For 6 crystals that contain tin, we calculated the elastic constant C44, elastic constant C12, band gap and shear modulus with LDA, using the unnamed plane-wave code. The results are collected in the table that follows.

```
crystal     structure  C44 (GPa)  C12 (GPa)  band gap (eV)  shear modulus (GPa)
Ge3Sn4C         P-43m         42         51           0.00                   34
Mn3Ge2Sn       P6/mmm         89         94           0.00                   93
Si7SnC8         F-43m        217        138           1.40                  169
Si7Ge8Sn        F-43m         66         53           0.35                   54
SiSn3C4         P-43m        140        116           1.71                  106
GeSn      zinc blende         41         41           0.00                   33
```

Of the crystals in the table, 3 contain silicon. Their mean band gap is 1.15 eV, against 0.00 eV for the others. Crystals with a larger band gap tend to have a higher elastic constant C12 as well. The tendency does not hold everywhere. Compared with Mn3Ge2Sn, Si7Ge8Sn has a larger band gap (0.35 eV against 0.00 eV) but a lower elastic constant C12 (53 GPa against 94 GPa).